# Net spin moments per atom in crystals with the cubic perovskite structure

Here we look at 7 crystals with the cubic perovskite structure. The table shows their net spin moments per atom. We calculated these values with r2SCAN, using VASP. The structures used here were not relaxed with the same method. They were relaxed beforehand with PBEsol. The column with the mean atomic mass needs no calculation. You can get it from the formula alone.

```
crystal	net moment per atom (μB)	mean atomic mass (u)
InCoO3	0.0	44.35
AlCoO3	0.0	26.78
GaCoO3	0.3	35.33
SrRuO3	0.4	47.34
LaCrO3	0.6	47.78
SrMnO3	0.6	38.11
BaFeO3	0.8	48.23
```

There is a tendency in the table. Crystals with a larger net spin moment per atom generally show a higher mean atomic mass. It holds for most crystals, but not necessarily for all. The trend has exceptions, and GaCoO3 and InCoO3 are one example. GaCoO3 has a larger net spin moment per atom than InCoO3 (0.3 μB versus 0.0 μB). Still, the mean atomic mass of GaCoO3 is lower (35.33 u versus 44.35 u). Consider AlCoO3 0.0 μB, GaCoO3 0.3 μB, InCoO3 0.0 μB. From one crystal to the next, one element moves down its group. The net spin moment per atom goes up at some steps and down at others.